### Overview of surface energy and mean nearest-neighbour distance in films with (001) faces

Calculated with PET-MAD-S 1.6+D3(BJ) in UPET, the surface energy and mean nearest-neighbour distance of 12 films with (001) faces are collected in the table below.

\begin{tabular}{lrrrr}
\hline
crystal & crystal structure & film & surface energy (J/m²) & mean nearest-neighbour distance (Å) \\
\hline
Al2SiO5(001) & Cmcm & 4.5 Å & 2.196 & 1.728 \\
Al4GeO8(001) & C2/m & 22.7 Å & 1.962 & 1.783 \\
BiVO4(001) & I4\_1/a & 8.7 Å & 0.658 & 1.822 \\
Li2TiF6(001) & P4\_2/mnm & 4.5 Å & 0.499 & 1.873 \\
ScN(001) & rock salt & 13.5 Å & 1.824 & 2.201 \\
ZrS2(001) & P2\_1/c & 9.3 Å & 1.086 & 2.458 \\
RuGe(001) & P2\_13 & 7.2 Å & 2.267 & 2.481 \\
KF(001) & rock salt & 5.3 Å & 0.338 & 2.620 \\
AgCl(001) & rock salt & 14.0 Å & 0.357 & 2.727 \\
CaS(001) & rock salt & 5.6 Å & 0.650 & 2.791 \\
NaBr(001) & rock salt & 8.9 Å & 0.269 & 2.919 \\
KHgSe(001) & C2/m & 7.2 Å & 0.254 & 2.939 \\
\hline
\end{tabular}

- Of all entries, RuGe(001) has the highest surface energy, at 2.267 J/m², and KHgSe(001) the lowest, at 0.254 J/m².
- Mean nearest-neighbour distance and surface energy tend to move in opposite directions here: a higher surface energy mostly comes with a smaller mean nearest-neighbour distance.
- Against the tendency, RuGe(001) has a higher surface energy than BiVO4(001) (2.267 J/m² against 0.658 J/m²) and still a mean nearest-neighbour distance that is larger, 2.481 Å against 1.822 Å.
- ZrS2(001) and Li2TiF6(001) also run against the trend. With 1.086 J/m² against 0.499 J/m², ZrS2(001) has the higher surface energy, but its mean nearest-neighbour distance of 2.458 Å is larger than the 1.873 Å found for Li2TiF6(001).
- A similar surface energy does not imply a similar mean nearest-neighbour distance: BiVO4(001) and CaS(001) have 0.658 J/m² and 0.650 J/m², but 1.822 Å and 2.791 Å.